We begin with a table of 13 crystals of space group R-3m. It shows the minimum optical phonon frequency, elastic constant C13 and mean nearest-neighbour distance of each crystal, calculated in UPET with PET-OMat-S.

```
crystal     min. optical phonon at Γ (cm⁻¹)  C13 (GPa)  mean nearest-neighbour distance (Å)
ZrNiSi4                               125.5         63                                 2.40
Zr3Mo2N5                              103.7        189                                 2.23
AlCu2Ru                                92.4         88                                 2.50
Al4Ni2AgRu                             82.0         95                                 2.53
Al2Ni5Pt                               78.0        119                                 2.43
HgPb3Se4                               16.6         38                                 3.04
HgPb3S4                                15.7         42                                 2.93
HgPb3Te4                               15.1         31                                 3.22
Ta2Nb2WP5                             -35.9        140                                 2.49
Sn5Se4S                               -39.1         41                                 3.00
Cd2BiCl                               -52.8         28                                 3.07
AuSbO2                                -84.9         83                                 2.12
ZrGeN2                               -162.4         71                                 2.31
```

Of the crystals in the table, Zr3Mo2N5 has the highest elastic constant C13, 189 GPa, and Cd2BiCl has the lowest, 28 GPa. There is a general tendency for the elastic constant C13 to be lower where the mean nearest-neighbour distance is larger. The tendency does not hold for every pair. Compare Al4Ni2AgRu and ZrNiSi4: Al4Ni2AgRu has the larger mean nearest-neighbour distance (2.53 Å against 2.40 Å), while its elastic constant C13 is higher (95 GPa against 63 GPa). In the series HgPb3S4 42 GPa, HgPb3Se4 38 GPa, HgPb3Te4 31 GPa, a single element is replaced by the next one down its group, and each replacement lowers the elastic constant C13. The 3 crystals that contain lead have a mean elastic constant C13 of 37 GPa, while the others have a mean of 92 GPa. The table lists phonon frequencies, and by convention an imaginary frequency is written as a negative number. When one appears, we conclude that the structure, in this form, is not stable.